# Computed Young's modulus and formation energy of crystals of three elements

For 12 crystals of three elements, the Young's modulus and formation energy given below were calculated with r2SCAN+D3(BJ)-ATM using the unnamed code.

```
crystal   structure  Young's modulus (GPa)  formation energy (eV/atom)
Si3SnO8        Immm                    410                       -2.55
AlInO3          R3c                    278                       -2.56
NbPO4          Cmcm                    224                       -2.42
LaGaAu     P6_3/mmc                    101                       -0.85
In2TeS         P3m1                     35                       -0.56
In4SbAs3      P-43m                     67                       -0.31
TaNbN2        P-6m2                    564                       -1.33
AsPO4          Cmcm                    126                       -1.69
Mg2SnO4      spinel                    190                       -2.52
SnSiO4        F-43m                     68                       -2.14
Zn2SnO4      spinel                    147                       -1.64
In4SbN3       P-43m                     78                        0.20
```

In most pairs of crystals, the one whose Young's modulus is higher has the lower formation energy. Take TaNbN2 and Mg2SnO4. The Young's modulus of TaNbN2 is higher, 564 GPa against 190 GPa, but its formation energy, -1.33 eV/atom, is higher than that of Mg2SnO4, -2.52 eV/atom. The Young's modulus is highest for TaNbN2, with 564 GPa, and lowest for In2TeS, with 35 GPa.